Calculations with PET-OMAD-S in UPET 0.3.1 provide the mean nearest-neighbour distance and longitudinal speed of sound of 10 crystals of three elements, which are given in the table below.

```
crystal,structure,mean nearest-neighbour distance (Å),longitudinal speed of sound (km/s)
NbWMo2,Cmmm,2.71,5.4
TiNbRu2,Heusler,2.68,5.8
In4Sb3P,P-43m,2.68,3.6
TaNb3Se6,Pm,2.57,4.2
GeSn2C,P-4m2,2.34,4.3
LaSc3N4,Cmmm,2.29,7.5
TaNbN2,P-3m1,2.21,6.7
TiNb2N3,P-6m2,2.18,8.3
Ni2HN,P-4m2,1.73,6.1
AlB12C2,R-3m,1.67,12.8
```

The highest longitudinal speed of sound is found for AlB12C2 and the lowest for In4Sb3P. The longitudinal speed of sound and the mean nearest-neighbour distance tend to move in opposite directions: where the longitudinal speed of sound is higher, the mean nearest-neighbour distance is usually smaller. An exception is NbWMo2. Its longitudinal speed of sound of 5.4 km/s exceeds the 4.2 km/s of TaNb3Se6, but its mean nearest-neighbour distance, 2.71 Å, is larger than that of TaNb3Se6, 2.57 Å. A further exception is found when TiNbRu2 is compared with GeSn2C: TiNbRu2 has the higher longitudinal speed of sound (5.8 km/s against 4.3 km/s), yet its mean nearest-neighbour distance is larger than that of GeSn2C (2.68 Å against 2.34 Å).